The table below lists surface energy and work function for 21 films that contain silicon. All values were calculated with LDA in SIESTA 5.4.2.

| crystal | crystal structure | film | surface energy (J/m²) | work function (eV) |
|---|---|---|---|---|
| SiC(10-10) | NiAs type | 9.9 Å | 3.67 | 6.1 |
| Co2NiSi6(110) | Immm | 12.2 Å | 1.79 | 5.1 |
| PdSi(110) | P4/nmm | 9.6 Å | 1.16 | 5.0 |
| NiPdSi2(100) | P2_1 | 13.5 Å | 1.34 | 5.0 |
| NiIrSi2(100) | Pmn2_1 | 7.0 Å | 2.58 | 5.0 |
| NiPtSiGe(110) | Pmc2_1 | 9.1 Å | 1.60 | 4.9 |
| NiPtSi2(010) | Pmc2_1 | 5.7 Å | 2.57 | 4.9 |
| ZnSiSb2(11-20) | P3m1 | 6.5 Å | 0.46 | 4.9 |
| FeSi2(110) | fluorite | 5.7 Å | 1.96 | 4.9 |
| Si3C(11-20) | P3m1 | 11.8 Å | 0.75 | 4.7 |
| Co2SiGe(001) | P2_1 | 9.0 Å | 2.46 | 4.6 |
| ZrPtSi2(100) | Pmn2_1 | 4.1 Å | 1.69 | 4.5 |
| HfTaSi4(100) | Pmma | 3.6 Å | 1.94 | 4.5 |
| NiSi(001) | Pnma | 5.6 Å | 2.46 | 4.4 |
| TiSiGe(100) | Fdd2 | 6.1 Å | 2.24 | 4.1 |
| CaPd2Si2(100) | I4/mmm | 6.2 Å | 1.54 | 4.0 |
| LiZrSiP(100) | P4/nmm | 7.1 Å | 2.19 | 3.9 |
| TiSi2(001) | Fddd | 6.4 Å | 2.34 | 3.8 |
| ZrNiSi2(010) | Pmn2_1 | 5.7 Å | 2.54 | 3.2 |
| CaSiGe(11-20) | R3m | 11.7 Å | 1.10 | 3.1 |
| BaSi(001) | Cmcm | 22.5 Å | 0.74 | 2.2 |

In this set, the work function doesn't follow the surface energy in any clear direction. Similar surface energy doesn't mean similar work function here. Si3C(11-20) and BaSi(001) have 0.75 J/m² and 0.74 J/m² for the first, and 4.7 eV and 2.2 eV for the second.